Using MACE-MPA-0+D3(BJ) in MACE, I worked out the volumes per atom for 8 crystals that contain cadmium, and these calculated values make up the table below. The mean atomic mass in the table is not a calculated result, as it follows directly from the chemical formula.

\begin{tabular}{lrr}
\hline
crystal & volume per atom (Å³) & mean atomic mass (u) \\
\hline
Mg3Cd3Te5Se (Cm) & 33.012 & 93.93 \\
ZnCdTe2 (R3m) & 31.780 & 108.25 \\
Cd3Se2S (Cmc2\_1) & 27.681 & 87.87 \\
Zn2CdHgSe4 (Pm) & 25.855 & 94.96 \\
ZnCdSe2 (P-4m2) & 25.682 & 83.93 \\
CdBiS2Br (C2/m) & 24.742 & 93.08 \\
Be3CdHgSe5 (Imm2) & 21.073 & 73.49 \\
Zn2In2CdO6 (R3m) & 13.781 & 51.71 \\
\hline
\end{tabular}

Looking at the volume per atom, the two ends of the range are Mg3Cd3Te5Se at 33.012 Å³ and Zn2In2CdO6 at 13.781 Å³. The data suggest that the volume per atom tends to increase with the mean atomic mass, even if not every crystal follows this. ZnCdTe2 and Mg3Cd3Te5Se are a case where the tendency fails, since ZnCdTe2 has the higher mean atomic mass (108.25 u compared with 93.93 u) but a volume per atom that is smaller (31.780 Å³ compared with 33.012 Å³). Mg3Cd3Te5Se (mean atomic mass 93.93 u) and CdBiS2Br (mean atomic mass 93.08 u) are nearly identical in mean atomic mass but not in volume per atom, which is 33.012 Å³ and 24.742 Å³ respectively.